**Point defects in crystals that contain phosphorus and their outward shift of the neighbours and maximum shift of a host atom**

So far, 18 point defects in crystals that contain phosphorus have been calculated with GFN1-xTB in tblite, and their outward shift of the neighbours and maximum shift of a host atom are listed in the table.

```
crystal     crystal structure                                                                                      defect  mean outward shift of neighbours (Å)  max. shift of a host atom (Å)
In2AsP                  P-4m2                                                                 P vacancy, cell of 31 atoms                                −0.524                           0.54
AlB3As2P2                 R3m                                                                Al vacancy, cell of 31 atoms                                −0.346                           0.45
InP                  wurtzite                                                          P-on-In antisite, cell of 36 atoms                                −0.325                           0.51
GaInP2                 Pmn2_1                P-on-In antisite, −2.25% biaxial strain in the (001) plane, cell of 32 atoms                                −0.195                           0.43
Al3As2P                  Imm2                                         Al vacancy (next to 2 As and 2 P), cell of 29 atoms                                −0.122                           0.17
GaAlP2                  P-4m2                                                         Al-on-Ga antisite, cell of 32 atoms                                −0.061                           0.06
Al4As3P                  Pmm2                                            P-on-As antisite (site 1 of 2), cell of 32 atoms                                −0.054                           0.06
In8As7P                 I-42m                                            P-on-As antisite (site 2 of 3), cell of 32 atoms                                −0.047                           0.07
Al2GaAsP2                P3m1                                                          P-on-As antisite, cell of 24 atoms                                −0.045                           0.05
AlGa4As2P3               Imm2                                                          P-on-As antisite, cell of 30 atoms                                −0.043                           0.05
AlGa4As4P                 R3m                                            P-on-As antisite (site 4 of 4), cell of 30 atoms                                −0.041                           0.04
Al2AsP                    R3m                                   P-on-Al antisite (next to 1 As and 3 P), cell of 28 atoms                                 0.021                           0.28
Ga4As3P                  Amm2  P-on-Ga antisite (next to 4 As), −1.5% biaxial strain in the (001) plane, cell of 48 atoms                                 0.056                           0.18
Al5GaP6                    Cm                                           Ga-on-Al antisite (site 3 of 5), cell of 48 atoms                                 0.063                           0.07
B2PN                     P3m1                                                   B vacancy (4-fold site), cell of 35 atoms                                 0.069                           0.26
Al5As4P                   R3m                                           As-on-Al antisite (site 1 of 5), cell of 40 atoms                                 0.249                           0.34
Al2In5P5N2               Imm2                                   P-on-N antisite (next to 2 Al and 2 In), cell of 28 atoms                                 0.272                           0.35
BP                      I-4m2                  P-on-B antisite, +1.5% biaxial strain in the (001) plane, cell of 32 atoms                                 0.317                           0.32
```

- Here, maximum shift of a host atom seems unrelated to outward shift of the neighbours.
- Averaged over the 5 crystals that contain indium, the maximum shift of a host atom is 0.38 Å, compared with 0.18 Å for all others.
- Ranked by maximum shift of a host atom, the P vacancy in In2AsP stands at the top with 0.54 Å and the P-on-As antisite in AlGa4As4P at the bottom with 0.04 Å.